**Films with (100) faces that contain nitrogen, calculated mean nearest-neighbour distance, electron affinity and ionisation energy**

The table lists mean nearest-neighbour distance, electron affinity and ionisation energy for 16 films with (100) faces that contain nitrogen, calculated with PBE in the unnamed plane-wave code.

```json
[
  {"crystal": "Au4N3F3(100)", "crystal structure": "C2", "film": "9.0 Å", "mean nearest-neighbour distance (Å)": 1.984, "electron affinity (eV)": 5.7, "ionisation energy (eV)": 6.03},
  {"crystal": "Sc3GaN4(100)", "crystal structure": "I4/mmm", "film": "9.0 Å", "mean nearest-neighbour distance (Å)": 2.162, "electron affinity (eV)": 2.9, "ionisation energy (eV)": 3.84},
  {"crystal": "ZnSnN2(100)", "crystal structure": "Pca2_1", "film": "11.8 Å", "mean nearest-neighbour distance (Å)": 2.014, "electron affinity (eV)": 4.9, "ionisation energy (eV)": 5.00},
  {"crystal": "YSc4N5(100)", "crystal structure": "C2/m", "film": "14.1 Å", "mean nearest-neighbour distance (Å)": 2.156, "electron affinity (eV)": 3.5, "ionisation energy (eV)": 3.81},
  {"crystal": "Y2ScInN4(100)", "crystal structure": "I-4m2", "film": "9.6 Å", "mean nearest-neighbour distance (Å)": 2.272, "electron affinity (eV)": 2.5, "ionisation energy (eV)": 3.63},
  {"crystal": "La4Se3N2(100)", "crystal structure": "Pnnm", "film": "10.8 Å", "mean nearest-neighbour distance (Å)": 2.585, "electron affinity (eV)": 3.4, "ionisation energy (eV)": 4.31},
  {"crystal": "La4S3N2(100)", "crystal structure": "Pnnm", "film": "6.8 Å", "mean nearest-neighbour distance (Å)": 2.517, "electron affinity (eV)": 3.2, "ionisation energy (eV)": 4.75},
  {"crystal": "GaIn2As2N(100)", "crystal structure": "Imm2", "film": "5.9 Å", "mean nearest-neighbour distance (Å)": 2.215, "electron affinity (eV)": 4.2, "ionisation energy (eV)": 4.87},
  {"crystal": "AlIn2As2N(100)", "crystal structure": "Imm2", "film": "7.7 Å", "mean nearest-neighbour distance (Å)": 2.290, "electron affinity (eV)": 4.6, "ionisation energy (eV)": 4.78},
  {"crystal": "In5AsN4(100)", "crystal structure": "Imm2", "film": "7.3 Å", "mean nearest-neighbour distance (Å)": 2.186, "electron affinity (eV)": 4.5, "ionisation energy (eV)": 4.99},
  {"crystal": "Al9SbAs2N6(100)", "crystal structure": "–", "film": "10 Å, Sb at the surface", "mean nearest-neighbour distance (Å)": 1.979, "electron affinity (eV)": 3.8, "ionisation energy (eV)": 5.13},
  {"crystal": "Al9As2PN6(100)", "crystal structure": "–", "film": "10 Å, P at the surface", "mean nearest-neighbour distance (Å)": 1.966, "electron affinity (eV)": 3.8, "ionisation energy (eV)": 5.17},
  {"crystal": "Sc3Al2N5(100)", "crystal structure": "C2/m", "film": "10.4 Å", "mean nearest-neighbour distance (Å)": 2.038, "electron affinity (eV)": 3.4, "ionisation energy (eV)": 4.48},
  {"crystal": "LiSiNO(100)", "crystal structure": "Pca2_1", "film": "5.2 Å", "mean nearest-neighbour distance (Å)": 1.690, "electron affinity (eV)": 2.4, "ionisation energy (eV)": 5.83},
  {"crystal": "YScInN3(100)", "crystal structure": "Imm2", "film": "10.0 Å", "mean nearest-neighbour distance (Å)": 2.171, "electron affinity (eV)": 3.8, "ionisation energy (eV)": 3.78},
  {"crystal": "Al3AsN2(100)", "crystal structure": "Imm2", "film": "6.6 Å", "mean nearest-neighbour distance (Å)": 1.947, "electron affinity (eV)": 3.5, "ionisation energy (eV)": 5.30}
]
```

The mean nearest-neighbour distance is mostly smaller where the ionisation energy is higher. Against this tendency, the ionisation energy of La4S3N2(100) exceeds that of YScInN3(100) (4.75 eV against 3.78 eV), while its mean nearest-neighbour distance is larger: 2.517 Å against 2.171 Å. The largest mean nearest-neighbour distance belongs to La4Se3N2(100) (2.585 Å), the smallest to LiSiNO(100) (1.690 Å).